Table of maximum atomic spin moment and maximum gap near the Fermi level for point defects in crystals that contain oxygen

The table below lists maximum atomic spin moment and maximum gap near the Fermi level for 10 point defects in crystals that contain oxygen. All values were calculated at the PBE+D3(BJ) level with CP2K 2026.2.

```
crystal	crystal structure	defect	max. spin moment of an atom (μB)	max. gap near the Fermi level (eV)
LiHO	–	Li vacancy, sheet, cell of 23 atoms	0.51	3.66
SiO2	rutile	12.5% N, +1% biaxial strain in the (001) plane	0.92	3.20
K3BiO3	P2_13	Pb-doped, cell of 28 atoms	0.24	2.43
NaNO3	R-3c	25% Ge	0.37	2.27
SiGeO4	C222_1	Si vacancy, cell of 23 atoms	1.00	2.02
MgZn2O3	P-3m1	Zn vacancy, +3% biaxial strain in the (0001) plane, cell of 23 atoms	0.31	1.75
Na2CaOF2	P4/mmm	Ag-doped, +1% biaxial strain in the (001) plane, cell of 24 atoms	0.48	1.56
SbOF	Pnma	F vacancy, cell of 23 atoms	0.86	1.35
In2Si2O7	C2/m	14.3% N	0.85	0.88
Sb2O5	Cmcm	N-doped, cell of 42 atoms	0.87	0.42
```

Of the crystals listed, the Li vacancy in LiHO has the largest maximum gap near the Fermi level, at 3.66 eV, and N-doped Sb2O5 the smallest, at 0.42 eV. In these data the maximum atomic spin moment is not a useful indicator of the maximum gap near the Fermi level.